The table lists the elastic constant C33, volume per atom and transverse speed of sound of 18 crystals that contain sulfur, calculated with r2SCAN in GPAW.

```
crystal    structure  C33 (GPa)  volume per atom (Å³)  transverse speed of sound (km/s)
Be2GaCuS4      I-42m      143.0                16.575                              3.81
TaS           I4_1md      296.6                15.377                              2.97
GaCuS2         I-42d      119.7                18.800                              2.96
Ga2GeS         I-42d      105.4                22.191                              2.89
RbLiS       P6_3/mmc       46.2                25.191                              2.67
In4SeC2S         I-4      112.6                21.304                              2.59
Ga2TeS2       I4_1md       56.3                26.084                              2.30
GeS2           I-42d       45.0                24.151                              2.27
CsLiS       P6_3/mmc       52.6                27.943                              2.25
Zn3HgSeS3       P3m1      137.1                21.694                              2.22
K2BaS2         P-3m1       37.2                32.747                              2.21
ZnAg2SiS4        I-4       79.2                20.808                              2.16
AlCd2AgS4      I-42m       75.5                23.265                              2.08
CdAg2SiS4      I-42m       80.3                22.341                              1.93
PtS         P4_2/mmc      322.6                18.650                              1.88
Sn3TeSeS        P3m1       32.3                28.267                              1.81
TlAgS2         I-42d       63.4                25.707                              1.44
HgS           P6_3mc       88.2                26.311                              1.38
```

Sn3TeSeS sits at the bottom in elastic constant C33 with 32.3 GPa. PtS sits at the top with 322.6 GPa. In most cases, the volume per atom is smaller where the elastic constant C33 is higher. Compare HgS and GeS2: elastic constant C33 88.2 GPa against 45.0 GPa, volume per atom 26.311 Å³ against 24.151 Å³. Despite the higher elastic constant C33, HgS has the larger volume per atom.